## Calculated minimum direct gap, density and minimum optical phonon frequency of crystals that contain zinc

Here we collect the minimum direct gap, density and minimum optical phonon frequency of 11 crystals that contain zinc. The values come from calculations with LDA, run in GPAW.

```
crystal	minimum direct gap (eV)	density (g/cm³)	min. optical phonon at Γ (cm⁻¹)
Mg2ZnO3 (P-3m1)	3.433	4.921	143.3
ZnAl2Se2S2 (Cmm2)	2.163	3.848	95.4
ZnGa2Se2S2 (Cmm2)	1.308	4.778	81.6
ZnS (wurtzite)	2.221	4.377	71.0
MgZn2Se3 (Imm2)	1.644	4.774	66.7
MgZn2S3 (P3m1)	2.306	3.560	61.2
ZnBeTeSe (P3m1)	1.339	5.452	60.0
MgZnSe2 (R3m)	1.591	4.409	51.3
ZnCdTeSe (Pmm2)	0.509	5.965	46.6
ZnHgS2 (R3m)	0.362	6.397	38.9
ZnCdTeSe (R3m)	0.641	5.948	35.6
```

Crystals with a higher minimum optical phonon frequency mostly have a larger minimum direct gap as well. ZnGa2Se2S2 and MgZn2S3 break the pattern. The minimum optical phonon frequency is 81.6 cm⁻¹ for ZnGa2Se2S2 and 61.2 cm⁻¹ for MgZn2S3. The minimum direct gap is 1.308 eV for ZnGa2Se2S2 and 2.306 eV for MgZn2S3, so that of ZnGa2Se2S2 is smaller.

Among these crystals, 3 contain tellurium. Their mean minimum optical phonon frequency is 47.4 cm⁻¹. For the rest it is 76.2 cm⁻¹. The lowest minimum optical phonon frequency belongs to ZnCdTeSe (R3m) (35.6 cm⁻¹). The highest belongs to Mg2ZnO3 (143.3 cm⁻¹).